**Crystals that contain silver: calculated density of states near the Fermi level, elastic constant C44 and transverse speed of sound**

We calculated the density of states near the Fermi level, elastic constant C44 and transverse speed of sound of 11 crystals that contain silver with PBEsol in VASP. The table gives the values.

<table>
<tr><th>crystal</th><th>structure</th><th>DOS within 0.2 eV of the Fermi level (states/eV per atom)</th><th>C44 (GPa)</th><th>transverse speed of sound (km/s)</th></tr>
<tr><td>InAg2Au</td><td>P3m1</td><td>0.211</td><td>28.9</td><td>1.452</td></tr>
<tr><td>Ag2F</td><td>CdI2 type</td><td>0.123</td><td>14.9</td><td>1.606</td></tr>
<tr><td>GdAg</td><td>CsCl type</td><td>1.027</td><td>35.8</td><td>1.660</td></tr>
<tr><td>Ag3Pd</td><td>P-6m2</td><td>0.360</td><td>32.4</td><td>1.988</td></tr>
<tr><td>AgPt</td><td>NiAs type</td><td>0.394</td><td>34.7</td><td>1.991</td></tr>
<tr><td>Co2AgW</td><td>P4/mmm</td><td>1.324</td><td>105.6</td><td>2.072</td></tr>
<tr><td>Li3Ag</td><td>P6_3/mmc</td><td>0.363</td><td>13.5</td><td>2.082</td></tr>
<tr><td>InCu4Ag</td><td>F-43m</td><td>0.375</td><td>52.9</td><td>2.122</td></tr>
<tr><td>AgMo3</td><td>Pm-3n</td><td>0.780</td><td>37.8</td><td>2.528</td></tr>
<tr><td>AlCo2Ag</td><td>P4/mmm</td><td>1.184</td><td>122.4</td><td>2.846</td></tr>
<tr><td>TiAlAg</td><td>I4mm</td><td>0.507</td><td>85.8</td><td>3.134</td></tr>
</table>

The elastic constant C44 and the transverse speed of sound mostly rose together: crystals with a higher elastic constant C44 generally showed a higher transverse speed of sound. The tendency did not hold for GdAg and Li3Ag. Although the elastic constant C44 of GdAg was higher (35.8 GPa, compared with 13.5 GPa), its transverse speed of sound came out lower (1.660 km/s, compared with 2.082 km/s).